**Table of formation energy and net spin moment per atom for crystals that contain manganese**

We calculate the formation energy and net spin moment per atom of 8 crystals that contain manganese with PBEsol, using VASP 6.6.1, and collect the results below. Calculations of this kind do not show whether all of these crystals can be made, and some of them exist only on paper.

| crystal | structure | formation energy (eV/atom) | net moment per atom (μB) |
|---|---|---|---|
| MnFe2Co8Pt | Pmm2 | 0.01 | 1.51 |
| MnFe4Ni5 | P2/m | -0.02 | 1.47 |
| TiMnCo4Si2 | P4/nmm | -0.61 | 0.87 |
| Mn8Co4Si3Ge | P-43m | -0.37 | 0.75 |
| CsKMnH6 | F-43m | -0.10 | 0.33 |
| Mn2SeO | P-4m2 | -0.89 | 0.00 |
| MnPdSb | I-4m2 | -0.16 | 0.00 |
| Mn3O4 | Fdd2 | -1.65 | 0.00 |

The mean net spin moment per atom is 1.04 μB over the 3 crystals that contain cobalt and 0.36 μB over the others. In general, where the net spin moment per atom is larger, the formation energy is higher too. One exception is TiMnCo4Si2 compared with CsKMnH6. Its net spin moment per atom is larger (0.87 μB against 0.33 μB), while its formation energy is lower (-0.61 eV/atom against -0.10 eV/atom).